Below are 14 films with (010) faces that contain cobalt with their surface energy, work function, net spin moment per atom and mean nearest-neighbour distance, as calculated using VASP 6.6.1 with PBEsol.

| crystal | crystal structure | film | surface energy (J/m²) | work function (eV) | net moment per atom (μB) | mean nearest-neighbour distance (Å) |
|---|---|---|---|---|---|---|
| CdCoF4(010) | Cmmm | 3.5 Å | 0.561 | 5.128 | 0.50 | 2.07 |
| FeCo(010) | Cmme | 5.9 Å | 2.645 | 4.981 | 2.18 | 2.38 |
| Fe5Co(010) | Cmmm | 17.9 Å | 2.851 | 4.956 | 2.32 | 2.41 |
| Fe3Co(010) | Immm | 5.9 Å | 2.778 | 4.938 | 2.41 | 2.40 |
| CoNiCu(010) | Imm2 | 3.5 Å | 2.370 | 4.924 | 0.79 | 2.38 |
| Fe3Co2(010) | Fmmm | 3.9 Å | 2.609 | 4.910 | 2.29 | 2.35 |
| Co4SiGe(010) | P2_1/m | 5.6 Å | 2.410 | 4.895 | 0.66 | 2.33 |
| Fe2Co(010) | Fmmm | 4.0 Å | 2.651 | 4.880 | 2.36 | 2.36 |
| CoNiRu(010) | Pmm2 | 12.5 Å | 3.006 | 4.873 | 0.59 | 2.43 |
| FeCoNi(010) | Imm2 | 7.0 Å | 2.765 | 4.732 | 1.70 | 2.43 |
| Co3PdPt2O6(010) | C2/m | 4.2 Å | 1.811 | 4.660 | 0.28 | 1.86 |
| MnCoP(010) | Pnma | 3.4 Å | 2.473 | 4.611 | 1.11 | 2.25 |
| Al3CoNi(010) | Imm2 | 7.3 Å | 1.983 | 4.525 | 0.10 | 2.41 |
| NaCoO2(010) | Pmmn | 6.5 Å | 0.441 | 3.790 | 0.50 | 1.99 |

Where surface energy is higher, mean nearest-neighbour distance is usually larger too. One exception: Fe2Co(010) has the higher surface energy (2.651 J/m² against 1.983 J/m² for Al3CoNi(010)), yet its mean nearest-neighbour distance (2.36 Å) is smaller than that of Al3CoNi(010) (2.41 Å).